This table holds calculated minimum direct gap, electron affinity and ionisation energy for 16 films with (010) faces that contain oxygen. The calculations used HSE06@PBE as implemented in GPAW. Before these calculations, each structure was relaxed with r2SCAN.

| crystal | crystal structure | film | minimum direct gap (eV) | electron affinity (eV) | ionisation energy (eV) |
|---|---|---|---|---|---|
| KClO3(010) | P2_1/m | 11.2 Å | 6.97 | 0.903 | 7.8 |
| SrSO3(010) | P2_1/m | 5.3 Å | 5.97 | 1.290 | 6.7 |
| Na3PN2O6(010) | Imm2 | 5.2 Å | 4.37 | 2.010 | 6.4 |
| YNbO4(010) | Imm2 | 9.9 Å | 5.20 | 2.710 | 7.9 |
| LiHC2O2(010) | P-1 | 9.4 Å | 4.50 | 2.753 | 7.3 |
| Si2N2O(010) | Cmc2_1 | 8.3 Å | 4.59 | 2.942 | 7.4 |
| NaNO2(010) | Imm2 | 5.4 Å | 4.47 | 3.195 | 7.7 |
| Ca2PbO4(010) | Pbam | 9.7 Å | 3.19 | 3.267 | 6.2 |
| Nb2O5(010) | Pmmn | 12.9 Å | 4.34 | 3.699 | 7.0 |
| SiO2(010) | Cc | 8.7 Å | 3.73 | 4.052 | 7.8 |
| NaMoO3F(010) | P2_1/m | 7.4 Å | 5.15 | 4.211 | 9.3 |
| MgZn2O3(010) | Imm2 | 19.4 Å | 3.33 | 4.285 | 7.6 |
| Zn2SnO4(010) | Pbam | 9.7 Å | 3.27 | 4.330 | 7.6 |
| Ag2SO4(010) | Fddd | 8.5 Å | 3.21 | 4.512 | 7.6 |
| AlAgO2(010) | Pna2_1 | 10.3 Å | 2.49 | 4.886 | 7.1 |
| Au2O3(010) | Fdd2 | 6.4 Å | 1.20 | 6.326 | 7.4 |

- KClO3(010) has the largest minimum direct gap in the table (6.97 eV), and Au2O3(010) has the smallest minimum direct gap (1.20 eV).
- In most cases, the electron affinity is smaller where the minimum direct gap is larger.
- Compare NaMoO3F(010) and Na3PN2O6(010): minimum direct gap 5.15 eV against 4.37 eV, electron affinity 4.211 eV against 2.010 eV. Despite the larger minimum direct gap, NaMoO3F(010) has the larger electron affinity.